## Log entry: formation energy and effective electron mass of crystals of four elements

For 14 crystals of four elements we now have formation energy and effective electron mass, calculated at the r2SCAN level in the unnamed plane-wave code. They are all in the table.

```
crystal,structure,formation energy (eV/atom),electron mass (mₑ)
SrCaHf2O6,P4/mmm,-3.55,0.50
Sr4AlSbO8,C2/m,-2.86,0.50
LaNb2InO7,I-4m2,-2.84,0.55
Ba3TiSn2O9,P-3m1,-2.78,0.49
SrCaSn2O6,P4/mmm,-2.39,0.24
TiSnPb2O6,Fm-3m,-2.05,0.30
ScZn4InO7,P6_3/mmc,-2.04,0.25
AlInCd2O5,P6_3/mmc,-1.89,0.23
CaGaAsO,P6_3mc,-1.80,0.29
Y2Sc2InN5,C2/m,-1.60,0.37
LiIn2AgS4,I-4,-0.87,0.23
Al3GaIn2P6,P3m1,-0.55,0.19
Ga3CuP2Se2,P-4m2,-0.54,0.11
AlIn5As3P3,P3m1,-0.41,0.06
```

AlIn5As3P3 comes out with the highest formation energy, -0.41 eV/atom. The lowest formation energy belongs to SrCaHf2O6, at -3.55 eV/atom. Roughly speaking, formation energy runs against effective electron mass: a larger effective electron mass mostly goes with a lower formation energy. Y2Sc2InN5 and SrCaSn2O6 don't fit this. The effective electron mass of Y2Sc2InN5 is larger (0.37 mₑ vs. 0.24 mₑ), but its formation energy of -1.60 eV/atom is higher than the -2.39 eV/atom of SrCaSn2O6. Among the crystals, 3 contain phosphorus. Their mean formation energy is -0.50 eV/atom, against -2.24 eV/atom for the remaining ones. These results don't settle whether each crystal can be made. Some of them exist only on paper.